Crystals that contain sulfur: maximum atomic spin moment, volume per atom and formation energy

Below you'll find maximum atomic spin moment, volume per atom and formation energy for 20 crystals that contain sulfur. These are calculated values. I used VASP 6.6.1 with PBE+U. The mean atomic mass isn't a calculated result. It follows from the formula.

```json
[
  {"crystal": "Fe2S2O9", "structure": "Fdd2", "max. spin moment of an atom (μB)": 3.5, "volume per atom (Å³)": 17.1, "formation energy (eV/atom)": -1.09, "mean atomic mass (u)": 24.6},
  {"crystal": "EuAgSbS3", "structure": "P2_1/c", "max. spin moment of an atom (μB)": 6.7, "volume per atom (Å³)": 25.4, "formation energy (eV/atom)": -1.09, "mean atomic mass (u)": 79.6},
  {"crystal": "LiGd3GeS7", "structure": "P6_3", "max. spin moment of an atom (μB)": 6.9, "volume per atom (Å³)": 21.0, "formation energy (eV/atom)": -1.85, "mean atomic mass (u)": 64.6},
  {"crystal": "YVS2O8", "structure": "Aem2", "max. spin moment of an atom (μB)": 0.0, "volume per atom (Å³)": 13.1, "formation energy (eV/atom)": -2.31, "mean atomic mass (u)": 27.7},
  {"crystal": "RbFeS2O8", "structure": "P-3m1", "max. spin moment of an atom (μB)": 4.4, "volume per atom (Å³)": 16.0, "formation energy (eV/atom)": -1.98, "mean atomic mass (u)": 27.8},
  {"crystal": "Gd5AgS8", "structure": "I-4", "max. spin moment of an atom (μB)": 6.9, "volume per atom (Å³)": 21.4, "formation energy (eV/atom)": -2.09, "mean atomic mass (u)": 82.2},
  {"crystal": "Gd3MnGaS7", "structure": "P6_3", "max. spin moment of an atom (μB)": 6.9, "volume per atom (Å³)": 21.4, "formation energy (eV/atom)": -1.82, "mean atomic mass (u)": 68.4},
  {"crystal": "Na3VS2O9", "structure": "P2_1/m", "max. spin moment of an atom (μB)": 1.9, "volume per atom (Å³)": 12.8, "formation energy (eV/atom)": -2.16, "mean atomic mass (u)": 21.9},
  {"crystal": "Gd2Ir2S2O5", "structure": "I4/mmm", "max. spin moment of an atom (μB)": 6.8, "volume per atom (Å³)": 16.2, "formation energy (eV/atom)": -1.84, "mean atomic mass (u)": 76.6},
  {"crystal": "Na2Co2SO6", "structure": "P-1", "max. spin moment of an atom (μB)": 2.7, "volume per atom (Å³)": 11.0, "formation energy (eV/atom)": -1.52, "mean atomic mass (u)": 26.5},
  {"crystal": "VS2O6", "structure": "P2_1/c", "max. spin moment of an atom (μB)": 1.1, "volume per atom (Å³)": 15.1, "formation energy (eV/atom)": -1.85, "mean atomic mass (u)": 23.5},
  {"crystal": "FeSO3F", "structure": "P2_1/c", "max. spin moment of an atom (μB)": 4.3, "volume per atom (Å³)": 12.9, "formation energy (eV/atom)": -1.85, "mean atomic mass (u)": 25.8},
  {"crystal": "K3GdAs2S8", "structure": "C2/c", "max. spin moment of an atom (μB)": 6.9, "volume per atom (Å³)": 29.4, "formation energy (eV/atom)": -1.19, "mean atomic mass (u)": 48.6},
  {"crystal": "GdBS3", "structure": "Pna2_1", "max. spin moment of an atom (μB)": 6.9, "volume per atom (Å³)": 19.8, "formation energy (eV/atom)": -1.51, "mean atomic mass (u)": 52.8},
  {"crystal": "CsFeS2O8", "structure": "P-3m1", "max. spin moment of an atom (μB)": 4.4, "volume per atom (Å³)": 17.0, "formation energy (eV/atom)": -1.99, "mean atomic mass (u)": 31.7},
  {"crystal": "Na2FeS2O6", "structure": "C2/m", "max. spin moment of an atom (μB)": 3.8, "volume per atom (Å³)": 12.9, "formation energy (eV/atom)": -1.86, "mean atomic mass (u)": 23.8},
  {"crystal": "K2FeS2O6", "structure": "C2/m", "max. spin moment of an atom (μB)": 3.8, "volume per atom (Å³)": 14.6, "formation energy (eV/atom)": -1.92, "mean atomic mass (u)": 26.7},
  {"crystal": "Sr4Mn6SO16", "structure": "Fmm2", "max. spin moment of an atom (μB)": 3.7, "volume per atom (Å³)": 15.9, "formation energy (eV/atom)": -2.32, "mean atomic mass (u)": 35.9},
  {"crystal": "Mn2FeSO7", "structure": "Cm", "max. spin moment of an atom (μB)": 4.4, "volume per atom (Å³)": 12.7, "formation energy (eV/atom)": -1.83, "mean atomic mass (u)": 28.2},
  {"crystal": "CrS2O6", "structure": "P2_1/c", "max. spin moment of an atom (μB)": 2.9, "volume per atom (Å³)": 14.7, "formation energy (eV/atom)": -1.73, "mean atomic mass (u)": 23.6}
]
```

Crystals with a larger maximum atomic spin moment mostly have a higher mean atomic mass as well. It's a tendency, not a rule. Compare Na2FeS2O6 with YVS2O8. Na2FeS2O6 has a larger maximum atomic spin moment (3.8 μB against 0.0 μB). Its mean atomic mass, though, is lower: 23.8 u against 27.7 u. Not all of these crystals may be possible to make. The calculations do not show that, and some exist only on paper.